The following table gives the maximum gap near the Fermi level and maximum atomic spin moment of 11 point defects in crystals that contain germanium, as calculated with PBE in GPAW.

\begin{tabular}{lrrrr}
\hline
crystal & crystal structure & defect & max. gap near the Fermi level (eV) & max. spin moment of an atom (μB) \\
\hline
Ge3N4 & I-43d & Al-doped, cell of 28 atoms & 1.5 & 0.0 \\
SiGeS4 & I-4 & B-doped, cell of 30 atoms & 2.1 & 0.1 \\
GeO2 & P3\_221 & 11.1\% In & 2.7 & 0.2 \\
GeSe & – & As-doped, sheet, cell of 32 atoms & 1.4 & 0.2 \\
Si2GeN4 & I-42d & O-doped, cell of 28 atoms & 1.3 & 0.2 \\
SiGe5N8 & Pm & C-doped, cell of 28 atoms & 1.4 & 0.2 \\
Si3GeO8 & P2/m & 6.25\% N & 2.0 & 0.3 \\
SiGeO4 & P2/c & Ge vacancy, cell of 23 atoms & 2.6 & 0.4 \\
GeSn3O8 & Pmm2 & Sn vacancy (site 6 of 6), cell of 23 atoms & 0.5 & 0.5 \\
Mg4SiGeO8 & P3m1 & 12.5\% Ag & 2.2 & 0.5 \\
Li6MoGeO8 & P2 & 6.25\% F & 1.4 & 0.7 \\
\hline
\end{tabular}

The maximum atomic spin moment ranged from 0.0 μB for Al-doped Ge3N4 to 0.7 μB for Li6MoGeO8 with 6.25% F. No clear relation between the maximum atomic spin moment and the maximum gap near the Fermi level was evident in this table.